What this table holds is the formation energy, minimum direct gap and elastic constant C12 of 12 crystals of space group Fm-3m. None of it is measured: every value comes from PBEsol calculations run in the unnamed plane-wave code.

| crystal | formation energy (eV/atom) | minimum direct gap (eV) | C12 (GPa) |
|---|---|---|---|
| Ba2TaAlO6 | -3.12 | 3.653 | 126 |
| Sr2HfGeO6 | -2.90 | 4.565 | 105 |
| LiRePb2O6 | -1.55 | 1.508 | 89 |
| BaZr2PbO6 | -2.93 | 3.051 | 88 |
| Sr2ScNbO6 | -3.20 | 2.772 | 82 |
| Sr2ZrPbO6 | -2.51 | 2.782 | 78 |
| Sr2LiReO6 | -2.43 | 1.864 | 74 |
| Cs2LiLaF6 | -3.30 | 6.798 | 32 |
| Ca6BiSbN2 | -1.14 | 0.324 | 26 |
| SrGeF6 | -3.08 | 6.280 | 11 |
| Rb2SeBr6 | -1.09 | 1.963 | 10 |
| Cs2ZrBr6 | -1.83 | 2.742 | 8 |

On the whole, the higher the formation energy, the smaller the minimum direct gap, as a rule rather than without fail. Compare Sr2HfGeO6 with Sr2ScNbO6. The formation energy is higher for Sr2HfGeO6 (-2.90 eV/atom against -3.20 eV/atom), but the minimum direct gap of Sr2HfGeO6 is larger (4.565 eV against 2.772 eV). We see the same kind of exception again with Rb2SeBr6 and LiRePb2O6. Here Rb2SeBr6 has the higher formation energy, -1.09 eV/atom against -1.55 eV/atom for LiRePb2O6, so you might expect its minimum direct gap to follow, but the minimum direct gap of Rb2SeBr6 is larger, at 1.963 eV compared with 1.508 eV.